# Data for crystals that contain nitrogen: minimum optical phonon frequency, volume per atom and maximum zone-centre phonon frequency without LO shift

Listed below are the minimum optical phonon frequency, volume per atom and maximum zone-centre phonon frequency without LO shift of 11 crystals that contain nitrogen. All values were obtained from calculations with MACE-MPA-0 in MACE.

```
crystal	structure	min. optical phonon at Γ (cm⁻¹)	volume per atom (Å³)	max. phonon at Γ, no LO shift (cm⁻¹)
HfTi2Ta2N5	R3m	24.6	10.50	534
ZrZn4As2N2	P4/mmm	31.1	15.45	513
HfW5CN5	P3m1	54.5	10.40	565
Ga3B2SbAs3N3	P31m	63.5	15.38	560
Zr4Ti3N7	C2/m	77.3	11.16	517
Ga4P3N	Amm2	83.4	18.41	415
CrW2MoN4	P-3m1	86.4	9.68	622
Zr2Hf3TiN6	C2/m	98.3	11.59	515
Zr4HfAlN6	Pm	98.8	11.64	550
Al4InN5	R-3m	109.7	9.31	754
Zr5CN4	C2/m	129.0	12.37	523
```

A larger volume per atom tends to go with a lower maximum zone-centre phonon frequency without LO shift in this table. Ga3B2SbAs3N3 and Zr4Ti3N7 run against this tendency. Although Ga3B2SbAs3N3 has the larger volume per atom (15.38 Å³, compared with 11.16 Å³ for Zr4Ti3N7), its maximum zone-centre phonon frequency without LO shift of 560 cm⁻¹ is higher than the 517 cm⁻¹ of Zr4Ti3N7.